This table gathers calculated elastic constant C12, Young's modulus and elastic constant C11 for 8 crystals of three elements. The calculations were done in LAMMPS 22 Jul 2025 with EAM.

| crystal | structure | C12 (GPa) | Young's modulus (GPa) | C11 (GPa) |
|---|---|---|---|---|
| Al3NiAg | R3m | 81.38 | 90.86 | 158.79 |
| TiAgPt2 | P4/mmm | 159.08 | 123.30 | 214.17 |
| Al6CuAg | P4/mmm | 69.91 | 94.49 | 151.90 |
| TiTaCo6 | P4/mmm | 166.87 | 181.61 | 236.79 |
| FeCo2Ni | R-3m | 121.63 | 153.50 | 280.63 |
| Ti2CoCu | P4/mmm | 113.82 | 88.91 | 131.22 |
| CoCu2Ag3 | P4mm | 80.45 | 89.55 | 160.02 |
| FeCo2Ni | I4/mmm | 140.13 | 151.08 | 195.62 |

The Young's modulus spans from 88.91 GPa for Ti2CoCu to 181.61 GPa for TiTaCo6. As a rule of thumb for this table, the Young's modulus is higher in crystals whose elastic constant C11 is higher. CoCu2Ag3 and Al6CuAg go against this. Although CoCu2Ag3 has the higher elastic constant C11 of the two, 160.02 GPa against 151.90 GPa, its Young's modulus is lower, 89.55 GPa against 94.49 GPa. The mean Young's modulus is 90.98 GPa for the 3 crystals that contain copper and 140.07 GPa for those that do not.